Films with (11-20) faces: calculated ionisation energy, electron affinity and surface energy

The following table summarizes the ionisation energy, electron affinity and surface energy of 12 films with (11-20) faces, as calculated with the unnamed plane-wave code at the PBEsol level.

<table>
<tr><th>crystal</th><th>crystal structure</th><th>film</th><th>ionisation energy (eV)</th><th>electron affinity (eV)</th><th>surface energy (J/m²)</th></tr>
<tr><td>AlInCO(11-20)</td><td>P3m1</td><td>8.7 Å</td><td>4.85</td><td>4.71</td><td>0.348</td></tr>
<tr><td>ZnInAsSe(11-20)</td><td>R3m</td><td>12.5 Å</td><td>5.21</td><td>4.21</td><td>0.431</td></tr>
<tr><td>GaInSbAs(11-20)</td><td>P3m1</td><td>8.6 Å</td><td>4.91</td><td>3.86</td><td>0.466</td></tr>
<tr><td>In4CdSb4S(11-20)</td><td>R3m</td><td>4.5 Å</td><td>4.92</td><td>3.72</td><td>0.330</td></tr>
<tr><td>CdHClO(11-20)</td><td>P6_3mc</td><td>9.1 Å</td><td>7.03</td><td>4.12</td><td>0.418</td></tr>
<tr><td>MgTe(11-20)</td><td>NiAs type</td><td>6.3 Å</td><td>5.39</td><td>4.39</td><td>0.561</td></tr>
<tr><td>CdSnO3(11-20)</td><td>R3c</td><td>8.3 Å</td><td>6.57</td><td>5.80</td><td>1.194</td></tr>
<tr><td>BaMg2As2(11-20)</td><td>P-3m1</td><td>6.7 Å</td><td>3.90</td><td>3.24</td><td>0.774</td></tr>
<tr><td>Al4GaSbAs4(11-20)</td><td>R3m</td><td>6.1 Å</td><td>5.14</td><td>5.04</td><td>0.762</td></tr>
<tr><td>TaSiC2(11-20)</td><td>P3m1</td><td>6.4 Å</td><td>4.23</td><td>4.08</td><td>2.227</td></tr>
<tr><td>GeSn5C4(11-20)</td><td>R3m</td><td>3.7 Å</td><td>4.97</td><td>4.24</td><td>0.954</td></tr>
<tr><td>In2AsN(11-20)</td><td>P3m1</td><td>7.7 Å</td><td>4.95</td><td>4.56</td><td>0.288</td></tr>
</table>

No clear relation between the surface energy and the electron affinity is apparent in this table.